Calculated density of states near the Fermi level, distance to the site's neighbours and change in volume per atom of point defects in crystals that contain copper

This entry collects density of states near the Fermi level, distance to the site's neighbours and change in volume per atom for 12 point defects in crystals that contain copper. The values come from LDA calculations carried out in VASP.

| crystal | crystal structure | defect | DOS within 0.4 eV of the Fermi level (states/eV per atom) | mean distance to neighbours (Å) | change in volume (%) |
|---|---|---|---|---|---|
| CuO | P4_2/mmc | 6.25% N | 0.534 | 1.871 | −0.38 |
| Cu7Pd | Pmmm | 14.3% Cd | 0.303 | 2.687 | 8.03 |
| KCuF3 | cubic perovskite | 25% Au | 0.282 | 2.143 | 8.18 |
| ZnCuO2 | P-4m2 | 12.5% Ga, +1% biaxial strain in the (001) plane | 0.563 | 1.860 | 0.40 |
| CuS | Cmcm | 5.56% P | 0.339 | 2.185 | 0.15 |
| CuAu2Sn3 | Cmc2_1 | 16.7% As | 0.361 | 2.738 | −1.96 |
| SrCu2As2 | P-3m1 | 25% S | 0.490 | 2.376 | −2.66 |
| Al4CuRu | R-3m | 6.25% Zn | 0.394 | 2.728 | −0.24 |
| Al2Cu | I4/mcm | Li-doped, cell of 24 atoms | 0.338 | 2.528 | 0.53 |
| CuSn | NiAs type | 6.25% Au | 0.305 | 2.709 | 1.52 |
| InCoCuAu | F-43m | 12.5% Al | 0.708 | 2.510 | −0.65 |
| YCu4Pt | F-43m | Ni-doped, cell of 24 atoms | 0.475 | 2.424 | −0.33 |

The density of states near the Fermi level is highest for InCoCuAu with 12.5% Al, at 0.708 states/eV per atom, and lowest for KCuF3 with 25% Au, at 0.282 states/eV per atom. Crystals with a higher density of states near the Fermi level generally have a smaller change in volume per atom, though not without exception. ZnCuO2 with 12.5% Ga does not follow this pattern: its density of states near the Fermi level is higher than that of CuAu2Sn3 with 16.7% As (0.563 states/eV per atom against 0.361 states/eV per atom), yet its change in volume per atom is larger (0.40 % against −1.96 %). The density of states near the Fermi level of Cu7Pd with 14.3% Cd, 0.303 states/eV per atom, is close to that of CuSn with 6.25% Au, 0.305 states/eV per atom. Their change in volume per atom, however, is quite different, at 8.03 % and 1.52 %.